## Comparing films that contain nitrogen by surface energy, mean nearest-neighbour distance and ionisation energy

What follows is a set of 17 films that contain nitrogen, with the surface energy, mean nearest-neighbour distance and ionisation energy of each worked out by calculation with PBEsol in the unnamed code.

\begin{tabular}{lrrrrr}
\hline
crystal & crystal structure & film & surface energy (J/m²) & mean nearest-neighbour distance (Å) & ionisation energy (eV) \\
\hline
YAlInN3(11-20) & P3m1 & 6.5 Å & 1.7 & 2.039 & 3.942 \\
GaIn3AsN3(11-20) & P3m1 & 5.4 Å & 0.8 & 2.110 & 4.823 \\
AlGa3P2N2(010) & Cm & 3.5 Å & 0.7 & 1.951 & 5.814 \\
Cs2NF(100) & Imm2 & 7.4 Å & -0.1 & 2.549 & 4.096 \\
Li5NCl2(11-20) & R-3m & 9.0 Å & 0.5 & 2.111 & 3.556 \\
B2PN(11-20) & P3m1 & 10.1 Å & 0.0 & 1.634 & 4.570 \\
ZnMoN2(11-20) & P6\_3/mmc & 5.8 Å & 2.7 & 1.915 & 4.018 \\
AlGaAsN(11-20) & P3m1 & 8.8 Å & 0.0 & 2.028 & 4.614 \\
YSc2InN4(100) & I-4m2 & 9.3 Å & 1.0 & 2.208 & 3.765 \\
Hf2CN4(10-11) & P-3m1 & 5.7 Å & 0.9 & 1.703 & 5.627 \\
Si2N2O(010) & Cmc2\_1 & 11.0 Å & 2.2 & 1.653 & 6.616 \\
GaIn3N4(11-20) & R3m & 3.4 Å & 1.2 & 1.966 & 5.560 \\
In5AsP3N(010) & Imm2 & 6.1 Å & 0.7 & 2.428 & 4.759 \\
AlGaPN(11-20) & R3m & 8.6 Å & 0.4 & 1.938 & 4.702 \\
YCN(010) & C2/m & 9.3 Å & 1.3 & 1.652 & 2.804 \\
Sc2GaN3(100) & Cmc2\_1 & 10.7 Å & 1.6 & 2.004 & 2.986 \\
Si3As3N(0001) & P6\_3/m & 9.6 Å & 0.1 & 2.046 & 5.277 \\
\hline
\end{tabular}

Plotting the ionisation energy against the mean nearest-neighbour distance for these crystals would give a scatter with no clear trend. Although AlGa3P2N2(010) and ZnMoN2(11-20) barely differ in mean nearest-neighbour distance (1.951 Å and 1.915 Å), their ionisation energy is clearly different (5.814 eV and 4.018 eV).